## Calculated change in volume per atom, density of states near the Fermi level and distance to the site's neighbours for point defects in crystals that contain silver

This table covers 8 point defects in crystals that contain silver. Their change in volume per atom, density of states near the Fermi level and distance to the site's neighbours come from PBE calculations run in GPAW.

\begin{tabular}{lrrrrr}
\hline
crystal & crystal structure & defect & change in volume (\%) & DOS within 0.4 eV of the Fermi level (states/eV per atom) & mean distance to neighbours (Å) \\
\hline
TiAg & P4/nmm & 25\% In & 2.86 & 0.7 & 2.99 \\
AgPt & WC type & 12.5\% Ni & -1.60 & 0.6 & 2.82 \\
ScAg2 & I4/mmm & 20\% Hf & -0.25 & 0.4 & 2.92 \\
TaAgS3 & Cmcm & 8.33\% P & -0.56 & 0.2 & 2.50 \\
Ag & C2/m & 12.5\% Pt & -2.36 & 0.3 & 2.91 \\
Zr3Ag & P4/mmm & 16.7\% Sc, −1\% biaxial strain in the (001) plane & 0.73 & 1.4 & 3.10 \\
AgAu & R-3m & 6.25\% Zn & -0.37 & 0.3 & 2.90 \\
Al3Ag & P4/mmm & 8.33\% Si, −1\% biaxial strain in the (001) plane & 0.70 & 0.4 & 2.87 \\
\hline
\end{tabular}

Where the density of states near the Fermi level is higher, the distance to the site's neighbours is usually larger too. Compare AgPt with 12.5% Ni with Ag with 12.5% Pt: the density of states near the Fermi level is 0.6 states/eV per atom against 0.3 states/eV per atom, while the distance to the site's neighbours is 2.82 Å against 2.91 Å, so AgPt with 12.5% Ni has the smaller distance to the site's neighbours despite the higher density of states near the Fermi level. The distance to the site's neighbours ranges from 2.50 Å for TaAgS3 with 8.33% P to 3.10 Å for Zr3Ag with 16.7% Sc.